## Defect formation energy, outward shift of the neighbours and maximum shift of a host atom of point defects in crystals that contain cadmium

Using PET-OMAD-S in UPET 0.3.1, we computed the defect formation energy, outward shift of the neighbours and maximum shift of a host atom of 8 point defects in crystals that contain cadmium. The table summarizes what came out.

\begin{tabular}{lrrrrr}
\hline
crystal & crystal structure & defect & defect formation energy (eV) & mean outward shift of neighbours (Å) & max. shift of a host atom (Å) \\
\hline
Cd4Se3S & Pm-3m & Se-on-S antisite, cell of 32 atoms & 0.0 & 0.063 & 0.1 \\
Zn3CdSeS3 & Cm & Zn-on-S antisite (site 4 of 6), cell of 32 atoms & 4.2 & 0.033 & 0.8 \\
MgCdHgTe3 & Imm2 & Te vacancy (next to 2 Cd and 2 Mg), cell of 29 atoms & 2.6 & -0.203 & 0.9 \\
CdPt5As & P4/mmm & Cd-on-As antisite, cell of 28 atoms & 2.1 & 0.098 & 0.1 \\
Zn3CdS4 & P-43m & Cd-on-Zn antisite, cell of 32 atoms & 0.4 & 0.159 & 0.2 \\
RbCd4As3 & R-3m & Cd-on-As antisite (8-fold site), cell of 32 atoms & 0.9 & -0.001 & 0.1 \\
Cd3TeSeS & P3m1 & S vacancy, cell of 23 atoms & 2.6 & -0.248 & 1.0 \\
CdPb2SeS2 & P3m1 & S-on-Se antisite, cell of 24 atoms & 0.0 & -0.057 & 0.1 \\
\hline
\end{tabular}

Sorting by defect formation energy and by maximum shift of a host atom gives broadly similar orders, since crystals with a higher defect formation energy tend to have a larger maximum shift of a host atom. When the Cd-on-As antisite in CdPt5As and the Cd-on-Zn antisite in Zn3CdS4 are compared, the tendency is reversed: the Cd-on-As antisite in CdPt5As has the higher defect formation energy, 2.1 eV against 0.4 eV, yet its maximum shift of a host atom is smaller, 0.1 Å against 0.2 Å. We consider neutral defects only, and the energies assume atoms are exchanged with the pure elements.